## Crystals of three elements compared by minimum optical phonon frequency and lattice thermal conductivity at 300 K

Using PBEsol in VASP 6.6.1, we computed the minimum optical phonon frequency and lattice thermal conductivity at 300 K of 10 crystals of three elements. The table summarizes what came out.

<table>
<tr><th>crystal</th><th>min. optical phonon at Γ (cm⁻¹)</th><th>lattice thermal conductivity at 300 K (W/(m K))</th></tr>
<tr><td>MgCd3O4 (P-4m2)</td><td>60.20</td><td>12</td></tr>
<tr><td>BaBe2N2 (I4/mcm)</td><td>85.00</td><td>12</td></tr>
<tr><td>TiSnO4 (I4_1md)</td><td>78.19</td><td>7</td></tr>
<tr><td>ZrPdSn (half-Heusler)</td><td>176.30</td><td>15</td></tr>
<tr><td>InB3N4 (P-43m)</td><td>271.30</td><td>16</td></tr>
<tr><td>Si2As2O (Cmc2_1)</td><td>68.58</td><td>12</td></tr>
<tr><td>ScAlN2 (Pmc2_1)</td><td>122.75</td><td>37</td></tr>
<tr><td>Ca3AsCl3 (Pm-3m)</td><td>70.30</td><td>4</td></tr>
<tr><td>ScPdSb (half-Heusler)</td><td>173.08</td><td>14</td></tr>
<tr><td>In2CdS4 (spinel)</td><td>46.35</td><td>5</td></tr>
</table>

The highest minimum optical phonon frequency in the table belongs to InB3N4, and the lowest minimum optical phonon frequency belongs to In2CdS4. The table shows a positive tendency between lattice thermal conductivity at 300 K and minimum optical phonon frequency. A higher lattice thermal conductivity at 300 K mostly comes with a higher minimum optical phonon frequency. MgCd3O4 and TiSnO4 go against this tendency. The lattice thermal conductivity at 300 K of MgCd3O4 (12 W/(m K)) is higher than that of TiSnO4 (7 W/(m K)), yet its minimum optical phonon frequency (60.20 cm⁻¹) is lower than the minimum optical phonon frequency of TiSnO4 (78.19 cm⁻¹). The mean minimum optical phonon frequency is 68.99 cm⁻¹ among the 3 crystals that contain oxygen and 135.01 cm⁻¹ among those that do not.